The table holds 8 crystals of space group R-3m with their effective electron mass, minimum optical phonon frequency and volume per atom, all calculated with PBEsol using the unnamed plane-wave code.

| crystal | electron mass (mₑ) | min. optical phonon at Γ (cm⁻¹) | volume per atom (Å³) |
|---|---|---|---|
| Sc2InBN4 | 0.59 | -515 | 10.056 |
| Al4InN5 | 0.48 | 118 | 9.128 |
| Sr3Nb2O8 | 0.43 | -107 | 15.408 |
| ScAuO2 | 0.35 | 111 | 13.539 |
| AlCuSe2 | 0.34 | 73 | 21.648 |
| Ga4InN5 | 0.23 | 86 | 10.016 |
| K5CuSb2 | 0.19 | 37 | 34.864 |
| LiSbSe2 | 0.17 | 60 | 22.388 |

On the whole the volume per atom falls as the effective electron mass rises, with some exceptions. Compare Sr3Nb2O8 and Ga4InN5. The effective electron mass of Sr3Nb2O8 is larger (0.43 mₑ against 0.23 mₑ), and still its volume per atom is larger (15.408 Å³ against 10.016 Å³). Averaged over the 3 crystals that contain indium, the volume per atom is 9.733 Å³. For the rest it is 21.569 Å³. In the phonon table below, a negative frequency stands for an imaginary one. I read any such entry as a sign that the structure is not stable in this form.